# Calculated maximum gap near the Fermi level and change in volume per atom of point defects in crystals that contain gallium

Below are the calculated maximum gap near the Fermi level and change in volume per atom of 9 point defects in crystals that contain gallium. All values come from MS2 calculations in GPAW.

| crystal | crystal structure | defect | max. gap near the Fermi level (eV) | change in volume (%) |
|---|---|---|---|---|
| Al2GaN3 | P3m1 | As-doped, cell of 24 atoms | 0.84 | 7.33 |
| GaN | wurtzite | Se-doped, cell of 36 atoms | 1.41 | 4.86 |
| GaAlN2 | P-4m2 | 25% O | 1.57 | 2.44 |
| Al3GaP2N2 | Pm | Sb-doped, cell of 32 atoms | 0.50 | 2.17 |
| GaIn2P3 | I-4m2 | S-doped, cell of 30 atoms | 1.11 | 0.88 |
| Ga3AsP2 | P3m1 | Si-doped, cell of 24 atoms | 1.43 | 0.73 |
| Ga3Sb2As | Imm2 | Si-doped, cell of 30 atoms | 0.26 | 0.25 |
| Al3Ga3InP7 | Cm | 16.7% Ge | 1.51 | -0.06 |
| Ga3InAs4 | P-43m | 25% Si | 0.42 | -0.72 |

Of the crystals listed, As-doped Al2GaN3 has the largest change in volume per atom (7.33 %) and Ga3InAs4 with 25% Si the smallest (-0.72 %). For these crystals, the maximum gap near the Fermi level and the change in volume per atom appear unrelated.